Point defects in crystals that contain indium: defect formation energy and outward shift of the neighbours

The table covers 17 point defects in crystals that contain indium. For each one it lists the defect formation energy and outward shift of the neighbours, as calculated in UPET 0.3.1 with PET-OMAD-S.

| crystal | crystal structure | defect | defect formation energy (eV) | mean outward shift of neighbours (Å) |
|---|---|---|---|---|
| ScAl2InN4 | P2/m | Al-on-In antisite, cell of 32 atoms | −3.033 | −0.13 |
| La3InC | Pm-3m | C vacancy, cell of 39 atoms | −0.576 | 0.12 |
| GaInBiAs | Pmm2 | In-on-Bi antisite, +2.4% biaxial strain in the (100) plane, cell of 32 atoms | −0.080 | −0.11 |
| Al2Ga2InSb5 | R3m | Ga-on-Al antisite (site 2 of 2), cell of 30 atoms | 0.003 | −0.01 |
| MgIn2 | C2/m | Mg-on-In antisite, cell of 27 atoms | 0.023 | −0.02 |
| Al2In3Sb4As | Cm | In-on-Al antisite (next to 4 Sb), cell of 30 atoms | 0.142 | 0.12 |
| InNi2CuSb | P3m1 | In-on-Sb antisite, cell of 30 atoms | 0.169 | 0.02 |
| Li2InIr | F-43m | Ir vacancy, cell of 31 atoms | 0.194 | 0.01 |
| AlInSbN | P3m1 | Al-on-Sb antisite, cell of 36 atoms | 1.097 | −0.08 |
| YIn3N4 | Pm-3m | N vacancy (next to 6 In), cell of 31 atoms | 1.143 | 0.04 |
| Sc2In | P6_3/mmc | Sc vacancy (11-fold site), cell of 35 atoms | 1.327 | −0.08 |
| Al3In3Sb5As | Pm | In-on-Sb antisite (site 2 of 5), cell of 24 atoms | 1.404 | −0.01 |
| LuInPd | P-62m | Pd-on-Lu antisite, cell of 27 atoms | 1.504 | −0.07 |
| Al2Ga3InP3N3 | P31m | N vacancy, cell of 35 atoms | 2.296 | 0.04 |
| GaInCu2Te4 | I-4 | Cu-on-Te antisite, cell of 32 atoms | 2.585 | −0.20 |
| Y3InP4 | Pm-3m | P vacancy (next to 6 Y), cell of 31 atoms | 3.216 | 0.08 |
| AlInSe3 | R3c | Al vacancy, cell of 29 atoms | 3.833 | 0.00 |

If you look for a link between outward shift of the neighbours and defect formation energy in these data, you will not find a clear one. The highest defect formation energy in the table belongs to the Al vacancy in AlInSe3, at 3.833 eV, and the lowest to the Al-on-In antisite in ScAl2InN4, at −3.033 eV. The defect energies assume neutral defects and atoms exchanged with the pure elements.